# Table of calculated mean nearest-neighbour distance and surface energy for films with (11-20) faces

This section reports calculated mean nearest-neighbour distance and surface energy for 9 films with (11-20) faces. All values were obtained with PET-OMat-S as implemented in UPET.

```
crystal         crystal structure    film  mean nearest-neighbour distance (Å)  surface energy (J/m²)
Si2PbC3(11-20)               P3m1   9.9 Å                                 1.88                  0.608
InBP2(11-20)                  R3m   7.3 Å                                 2.10                  0.137
GaInSbN(11-20)                R3m   9.7 Å                                 2.17                  0.225
LiAlS2(11-20)                P3m1   5.6 Å                                 2.28                  0.310
AlInAs2(11-20)                R3m   6.3 Å                                 2.51                  0.561
GaInAs2(11-20)                R3m   6.2 Å                                 2.53                  0.485
AgBiAsI(11-20)               P3m1   6.4 Å                                 2.76                  0.263
Li(11-20)                    R-3m   7.7 Å                                 2.96                  0.468
CaMg(11-20)                  R-3m  11.1 Å                                 3.35                  0.416
```

No clear relation between the mean nearest-neighbour distance and the surface energy can be seen in this table. Of the crystals in the table, Si2PbC3(11-20) has the highest surface energy at 0.608 J/m², and InBP2(11-20) the lowest at 0.137 J/m².